Calculated change in volume per atom, substitution energy and distance to the site's neighbours are given for 13 point defects in crystals that contain calcium. The calculations were done with SevenNet-l3i5 in SevenNet.

| crystal | crystal structure | defect | change in volume (%) | substitution energy (eV) | mean distance to neighbours (Å) |
|---|---|---|---|---|---|
| CaIrO3 | Cmcm | F-doped, cell of 30 atoms | 0.73 | -0.9 | 2.23 |
| CaIn2Si2 | Cmm2 | Sb-doped, cell of 30 atoms | 1.26 | -0.8 | 2.95 |
| Ca2Sn | Pnma | Y-doped, cell of 24 atoms | -0.86 | 0.1 | 3.14 |
| Ca4AlBi | P4mm | Y-doped, cell of 24 atoms | -1.39 | 0.3 | 3.43 |
| Ca2Ge | I4/mmm | Na-doped, +1.5% biaxial strain in the (001) plane, cell of 24 atoms | -0.47 | 0.8 | 3.19 |
| CaCuP | P6_3/mmc | Hg-doped, cell of 24 atoms | 3.10 | 1.2 | 2.53 |
| CaNiH3 | cubic perovskite | Ti-doped, cell of 35 atoms | -3.05 | 1.6 | 2.28 |
| CaPd3O4 | Pm-3n | N-doped, cell of 32 atoms | -0.35 | 2.7 | 1.97 |
| CaRuO3 | P6_322 | In-doped, cell of 30 atoms | -2.38 | 3.4 | 2.24 |
| Ca2NCl | P-3m1 | C-doped, cell of 36 atoms | 1.05 | 3.4 | 2.51 |
| Ca3LiMgB3N6 | R-3m | C-doped, cell of 28 atoms | 2.07 | 3.4 | 1.44 |
| CaF2 | fluorite | Cl-doped, cell of 24 atoms | 5.57 | 3.6 | 2.59 |
| Ca3SiO5 | R3m | N-doped, cell of 27 atoms | 0.50 | 5.4 | 1.74 |

At the top of the range in change in volume per atom stands Cl-doped CaF2, with 5.57 %. At the bottom stands Ti-doped CaNiH3, with -3.05 %. The substitution energy and the change in volume per atom are not related in any clear way here. The defect energies are for neutral defects, with atoms exchanged with the pure elements.